The table lists Young's modulus and bulk modulus for 15 crystals that contain magnesium, calculated with PET-OMat-S in UPET 0.3.1. The mean atomic mass is fixed by the formula and is not a result of the runs.

```
crystal            structure  Young's modulus (GPa)  mean atomic mass (u)  bulk modulus (GPa)
MgScB4                  Immm                 371.59                 18.75               164.4
MgGeO3                   R-3                 229.17                 28.99               163.2
CsMgF3      cubic perovskite                  92.25                 42.84                63.6
GdMgCo4                F-43m                  89.65                 69.55               104.8
MgAu               CsCl type                  85.96                110.64                80.6
Mg3AsH3                Pm-3m                  82.90                 21.55                48.8
MgAg3             Cu3Au type                  69.88                 86.98                74.8
Mg2Pd                 P6_222                  66.23                 51.68                65.2
Mg2Zn2CdS5               R3m                  60.05                 45.21                58.4
MgAg2            cubic Laves                  48.11                 80.02                65.2
MgPbAsP           I2_12_12_1                  47.34                 84.35                42.3
Mg5Hg                   P2/m                  40.61                 53.69                36.6
Mg3Hg3Se5S                Cm                  40.53                 91.80                44.1
Li5MgP                P4/mmm                  30.46                 12.85                22.9
MgAu2SiS4             Pmn2_1                  19.89                 71.82                12.2
```

The highest bulk modulus belongs to MgScB4 (164.4 GPa), the lowest bulk modulus to MgAu2SiS4 (12.2 GPa). Crystals with a higher bulk modulus mostly have a higher Young's modulus, with some exceptions.

MgAg2 and Mg3AsH3 go against this: MgAg2 has the higher bulk modulus (65.2 GPa against 48.8 GPa) but the lower Young's modulus (48.11 GPa against 82.90 GPa). For MgScB4 and MgGeO3, bulk modulus nearly matches (164.4 GPa vs 163.2 GPa), but Young's modulus does not (371.59 GPa vs 229.17 GPa). Mean bulk modulus: 38.2 GPa for the 3 crystals that contain sulfur, 77.7 GPa for the others.